We calculated the maximum atomic spin moment and volume per atom of 11 crystals of space group R3 that contain oxygen with PBE, using GPAW. The values are collected below.

```json
[
  {"crystal": "Ti3AlO6", "max. spin moment of an atom (μB)": 0.5, "volume per atom (Å³)": 10.2},
  {"crystal": "Ti2ZnNiO6", "max. spin moment of an atom (μB)": 1.6, "volume per atom (Å³)": 10.4},
  {"crystal": "V3CrO6", "max. spin moment of an atom (μB)": 2.4, "volume per atom (Å³)": 10.0},
  {"crystal": "LaYCr2O6", "max. spin moment of an atom (μB)": 2.5, "volume per atom (Å³)": 11.6},
  {"crystal": "Co3PO4F3", "max. spin moment of an atom (μB)": 2.6, "volume per atom (Å³)": 14.9},
  {"crystal": "ScFe2RuO6", "max. spin moment of an atom (μB)": 3.6, "volume per atom (Å³)": 10.8},
  {"crystal": "Fe3TeO6", "max. spin moment of an atom (μB)": 3.6, "volume per atom (Å³)": 11.4},
  {"crystal": "AlFe2BiO6", "max. spin moment of an atom (μB)": 3.7, "volume per atom (Å³)": 11.3},
  {"crystal": "FeCuSn2O6", "max. spin moment of an atom (μB)": 3.9, "volume per atom (Å³)": 12.0},
  {"crystal": "ScFeBi2O6", "max. spin moment of an atom (μB)": 3.9, "volume per atom (Å³)": 13.6},
  {"crystal": "ScMn2BiO6", "max. spin moment of an atom (μB)": 4.0, "volume per atom (Å³)": 11.9}
]
```

Co3PO4F3 has the largest volume per atom, at 14.9 Å³. V3CrO6 has the smallest, at 10.0 Å³. The maximum atomic spin moment and the volume per atom tend to rise together: where the maximum atomic spin moment is larger, the volume per atom is usually larger. Compare AlFe2BiO6 and Co3PO4F3: the maximum atomic spin moment of AlFe2BiO6 is larger (3.7 μB against 2.6 μB), while its volume per atom of 11.3 Å³ is smaller than the 14.9 Å³ of Co3PO4F3. A further case is ScFe2RuO6 against LaYCr2O6: maximum atomic spin moment of 3.6 μB for ScFe2RuO6 and 2.5 μB for LaYCr2O6, so ScFe2RuO6 has the larger maximum atomic spin moment, whereas the volume per atom of ScFe2RuO6 is smaller (10.8 Å³ against 11.6 Å³).